Band gap and ionisation energy computed for films that contain chlorine

The table below gives the band gap and ionisation energy of 7 films that contain chlorine. All values come from r2SCAN+D3(BJ) calculations carried out in VASP 6.6.1. All structures enter these calculations after a prior relaxation with PBEsol.

| crystal | crystal structure | film | band gap (eV) | ionisation energy (eV) |
|---|---|---|---|---|
| Cd4BiPCl2(11-20) | – | 9 Å, Bi at the surface | 1.0 | 4.9 |
| Cd4SbPCl2(11-20) | – | 9 Å, Sb at the surface | 1.1 | 5.2 |
| Cd4AsPCl2(11-20) | – | 9 Å, As at the surface | 1.2 | 5.4 |
| Cd2PCl(11-20) | – | 9 Å, P at the surface | 1.2 | 5.5 |
| CaCl2(110) | fluorite | 11.7 Å | 5.0 | 6.5 |
| RbCl(001) | rock salt | 13.1 Å | 5.6 | 6.3 |
| SrCl2(010) | Pnnm | 10.0 Å | 5.8 | 7.9 |

As a rule, though not without exception, the crystals with the higher ionisation energy also show the larger band gap. One exception concerns CaCl2(110) and RbCl(001): CaCl2(110) has the higher ionisation energy, 6.5 eV compared with 6.3 eV, but its band gap, 5.0 eV, is smaller than the 5.6 eV of RbCl(001).